This table holds calculated layer spacing and minimum direct gap for 13 sheets that contain gallium. The calculations used r2SCAN+D3(BJ) and were run in VASP 6.6.1.

```
crystal                            form  layer spacing (Å)  minimum direct gap (eV)
GaSb3Te2SeS3                   2 layers              9.421                    0.252
Ga6TeSe5                       2 layers              8.153                    1.868
Ga2In4TeSe5                    2 layers              8.429                    1.365
GaIn3Se4                       2 layers              8.351                    1.499
Ga2Se5                         2 layers              6.222                    1.797
GaIn3Se2S2                     2 layers              8.248                    1.633
GaInTeSe                       3 layers              8.463                    1.037
GaIn5Te3Se3                    2 layers              8.698                    1.425
GaIn5Se6                       2 layers              8.414                    1.518
GaTlTeSe                       2 layers              8.427                    0.736
GaIn3Te4                       2 layers              8.831                    1.251
GaInS2        parallel, S over a hollow              8.049                    1.921
Ga4TeSeS2                      2 layers              8.037                    1.464
```

GaInS2 and GaSb3Te2SeS3 mark the two ends of the minimum direct gap range. The value is 1.921 eV for GaInS2 and 0.252 eV for GaSb3Te2SeS3. The layer spacing and the minimum direct gap tend to move in opposite directions in this table. GaIn3Se2S2 and Ga4TeSeS2 go against this tendency. GaIn3Se2S2 has the larger layer spacing of the two (8.248 Å against 8.037 Å). Yet its minimum direct gap is larger: 1.633 eV against 1.464 eV. GaIn5Te3Se3 and GaTlTeSe also break the trend. The layer spacing is larger for GaIn5Te3Se3: 8.698 Å against 8.427 Å. The minimum direct gap of GaIn5Te3Se3 is nevertheless larger than that of GaTlTeSe, at 1.425 eV against 0.736 eV. The layer spacing is 8.351 Å for GaIn3Se4 and 8.427 Å for GaTlTeSe, almost equal. The minimum direct gap, however, is 1.499 eV and 0.736 eV. Splitting the table, the 8 crystals that contain tellurium average 1.175 eV in minimum direct gap. The others average 1.674 eV.